# The change in volume per atom, substitution energy and maximum gap near the Fermi level of point defects in crystals that contain molybdenum

This table gives calculated change in volume per atom, substitution energy and maximum gap near the Fermi level for 11 point defects in crystals that contain molybdenum. The method is PBE+D3(BJ), and the program is VASP 6.6.1.

```
crystal    crystal structure                      defect  change in volume (%)  substitution energy (eV)  max. gap near the Fermi level (eV)
MoSe2               P6_3/mmc   S-doped, cell of 24 atoms                -0.731                     -0.48                                0.72
MoTeSe                 P-3m1   S-doped, cell of 24 atoms                -0.691                     -0.39                                0.29
Mo2Se3S                 P3m1   W-doped, cell of 24 atoms                 0.089                      0.36                                0.68
WMo3Se4S4                R3m   P-doped, cell of 24 atoms                -2.099                      1.11                                0.44
Mo4TeSeS6                 Pm  Br-doped, cell of 24 atoms                 1.358                      1.41                                0.32
W3MoSe4S4              P-6m2  As-doped, cell of 36 atoms                -0.516                      1.52                                0.63
Mo4SeS7                 P3m1  Re-doped, cell of 48 atoms                -0.626                      1.63                                0.42
WMo2Se3S3                 Cm  Sb-doped, cell of 27 atoms                 0.316                      1.82                                0.59
WMoS4                  P-6m2  Re-doped, cell of 24 atoms                -0.477                      1.91                                0.61
W3MoSe5S3               P3m1  Sb-doped, cell of 36 atoms                 0.565                      2.12                                0.50
MoS2                P6_3/mmc  In-doped, cell of 24 atoms                 3.336                      5.58                                0.41
```

In-doped MoS2 has the highest substitution energy in the table, 5.58 eV, and S-doped MoSe2 has the lowest, at -0.48 eV. The change in volume per atom and the substitution energy tend to rise together: a larger change in volume per atom usually comes with a higher substitution energy. The tendency does not hold for Br-doped Mo4TeSeS6 and Re-doped WMoS4. The change in volume per atom of Br-doped Mo4TeSeS6 is larger (1.358 % against -0.477 %), but its substitution energy is lower (1.41 eV against 1.91 eV). All defects are taken as neutral. Their energies are given for atoms exchanged with the pure elements.